We calculated the maximum shift of a host atom and maximum gap near the Fermi level of 10 point defects in crystals that contain sodium with r2SCAN, using VASP. The results are shown in the table below.

```
crystal    crystal structure                                      defect  max. shift of a host atom (Å)  max. gap near the Fermi level (eV)
NaTi2BiO6                 R3                Na vacancy, cell of 39 atoms                          0.148                                2.41
NaCl               rock salt           Cl interstitial, cell of 33 atoms                          1.191                                3.61
Na4HgP2                 R-3m            P interstitial, cell of 29 atoms                          2.393                                0.61
Na3P                P6_3/mmc  Na vacancy (9-fold site), cell of 23 atoms                          0.452                                0.91
NaH2N                   Fddd            N interstitial, cell of 33 atoms                          0.947                                1.94
NaS                 P6_3/mmc                 S vacancy, cell of 31 atoms                          0.314                                1.82
Na3ClO                 Pm-3m            O interstitial, cell of 41 atoms                          0.411                                1.72
NaSnP                 P6_3mc         Sn-on-Na antisite, cell of 24 atoms                          0.082                                0.64
KNaCl2                P4/mmm            K interstitial, cell of 33 atoms                          0.991                                5.47
NaReO4                I4_1/a                Na vacancy, cell of 23 atoms                          0.117                                3.80
```

Of all the crystals in the table, the P interstitial in Na4HgP2 has the largest maximum shift of a host atom, at 2.393 Å, and the Sn-on-Na antisite in NaSnP has the smallest maximum shift of a host atom, at 0.082 Å. In this table, the maximum gap near the Fermi level and the maximum shift of a host atom do not seem to be related in any clear way.